### Computed mean nearest-neighbour distance and formation energy across crystals of three elements

This table gathers calculated values of mean nearest-neighbour distance and formation energy for 9 crystals of three elements. The calculations used SevenNet-0+D3(BJ) and were run in SevenNet. We list the mean atomic mass for reference. It follows from the formula.

```
crystal   structure  mean nearest-neighbour distance (Å)  formation energy (eV/atom)  mean atomic mass (u)
BiSbTe3         R3m                                 3.06                     -0.1991                142.71
Zr3HfSe8      I-42m                                 2.73                     -1.2160                 90.33
ReTeS         F-43m                                 2.49                     -0.4619                115.29
Al2PCl       Pmn2_1                                 2.24                     -0.5689                 30.10
Zr3HfO8       I-42m                                 2.08                     -3.4583                 48.35
CaZn3O4          Cm                                 2.01                     -1.8036                 37.53
NbCuO3         R-3c                                 1.99                     -1.8296                 40.89
TaAlO4         Pbcn                                 1.90                     -3.0131                 45.32
Na2SO4         Fddd                                 1.73                     -1.9539                 20.29
```

Crystals with a higher formation energy tend to have a larger mean nearest-neighbour distance as well. For NbCuO3 and Zr3HfO8 the pattern is reversed: NbCuO3 leads in formation energy (-1.8296 eV/atom against -3.4583 eV/atom), yet its mean nearest-neighbour distance is smaller (1.99 Å against 2.08 Å). BiSbTe3 shows the largest mean nearest-neighbour distance in the table, at 3.06 Å, while Na2SO4 shows the smallest, at 1.73 Å.